Crystals of space group P-6m2 that contain sulfur: formation energy and lattice parameter a

This table gathers 8 crystals of space group P-6m2 that contain sulfur and gives the formation energy and lattice parameter a of each, as r2SCAN+D3(BJ) predicts them in VASP 6.6.1.

| crystal | formation energy (eV/atom) | a (Å) |
|---|---|---|
| HfMo3S8 | −1.1410 | 3.256 |
| TaMo3S8 | −1.0935 | 3.209 |
| Re2WS6 | −0.5702 | 3.233 |
| Ta3ReS8 | −1.0536 | 3.305 |
| NbWSe2S2 | −0.9471 | 3.315 |
| ZrMoS4 | −1.2538 | 3.362 |
| TiMo3S8 | −1.1318 | 3.204 |
| ZrMo3S8 | −1.1282 | 3.263 |

We find no obvious pattern linking the lattice parameter a to the formation energy across the table. ZrMoS4 has the largest lattice parameter a in the table, 3.362 Å, while TiMo3S8 has the smallest, 3.204 Å. The series TiMo3S8 3.204 Å, ZrMo3S8 3.263 Å, HfMo3S8 3.256 Å shows no steady trend in the lattice parameter a down the group.